# Palladium-doped crystals: substitution energy, maximum gap near the Fermi level and distance to the site's neighbours

In this exercise we work with 7 palladium-doped crystals, whose substitution energy, maximum gap near the Fermi level and distance to the site's neighbours were computed at the HSE06 level in the unnamed code.

| crystal | crystal structure | defect | substitution energy (eV) | max. gap near the Fermi level (eV) | mean distance to neighbours (Å) |
|---|---|---|---|---|---|
| SiO2 | P3_221 | Pd-doped, cell of 54 atoms | 11.93 | 3.77 | 1.887 |
| ZrO2 | P4_2/nmc | Pd-doped, cell of 48 atoms | 11.07 | 3.59 | 1.994 |
| TiO2 | I4_1/amd | Pd-doped, cell of 30 atoms | 9.82 | 3.32 | 1.968 |
| Si3N4 | P31c | Pd-doped, cell of 28 atoms | 8.50 | 2.37 | 1.969 |
| Ta2O5 | Cmmm | Pd-doped, cell of 28 atoms | 12.24 | 1.35 | 1.946 |
| CdSiP2 | I-42d | Pd-doped, cell of 40 atoms | 0.47 | 1.01 | 2.386 |
| Hf3N4 | I-43d | Pd-doped, cell of 28 atoms | 8.86 | 0.54 | 2.366 |

At the top of the range stands Pd-doped Ta2O5, with a substitution energy of 12.24 eV. At the bottom stands Pd-doped CdSiP2, with 0.47 eV. Distance to the site's neighbours and substitution energy tend to move in opposite directions here, a larger distance to the site's neighbours mostly coming with a lower substitution energy.

Compare Pd-doped ZrO2 with Pd-doped TiO2. With 1.994 Å against 1.968 Å, Pd-doped ZrO2 has the larger distance to the site's neighbours, and still its substitution energy is higher: 11.07 eV against 9.82 eV. If only the 4 crystals that contain oxygen are taken, the mean substitution energy is 11.27 eV. Without them it is 5.94 eV.

Defect energies are given for neutral defects, with atoms exchanged with the pure elements.